# Computed elastic constant C12, elastic constant C33, volume per atom and shear modulus for crystals of space group P4mm

For 15 crystals of space group P4mm, the table gives elastic constant C12, elastic constant C33, volume per atom and shear modulus as calculated with PET-OMat-S in UPET.

```
crystal	C12 (GPa)	C33 (GPa)	volume per atom (Å³)	shear modulus (GPa)
Mn3Ru3Sn2	58.61	144.1	15.2	50.77
Rb2Mg2BiSb	8.84	24.6	36.0	11.96
Co3Pd3Pt2	145.67	241.3	13.9	75.71
AlGaCo2Cu2Ru2	159.95	230.2	12.5	61.94
Ti2CuRh	126.09	182.3	14.7	56.71
CoNiPdPt	79.20	226.1	13.3	83.52
CuAgIrRu	82.82	208.9	14.6	84.00
Ru4AsP	155.26	493.3	14.3	79.57
ScTaFeCo	92.65	210.2	14.9	70.04
Ti2CuAg	104.97	143.8	15.7	49.30
Ti2Ta2Al5Ni	52.53	171.3	15.6	71.49
RuMoSi3Ge	186.31	352.7	13.9	58.35
Mn3Ir3Sn2	68.34	191.8	15.5	65.09
MnFe3Ni2Pd2	12.77	182.7	12.8	72.34
Hf2CrWN2	183.06	427.5	12.6	136.70
```

The elastic constant C12 is highest for RuMoSi3Ge (186.31 GPa) and lowest for Rb2Mg2BiSb (8.84 GPa). Crystals with a higher elastic constant C12 mostly have a higher elastic constant C33 as well, though not without exceptions. Compare Ti2CuRh with CoNiPdPt: Ti2CuRh has the higher elastic constant C12, 126.09 GPa against 79.20 GPa, and still its elastic constant C33 (182.3 GPa) is lower than that of CoNiPdPt (226.1 GPa). Taking the 3 crystals that contain manganese as one group, their mean elastic constant C12 is 46.57 GPa, against 114.78 GPa for the rest.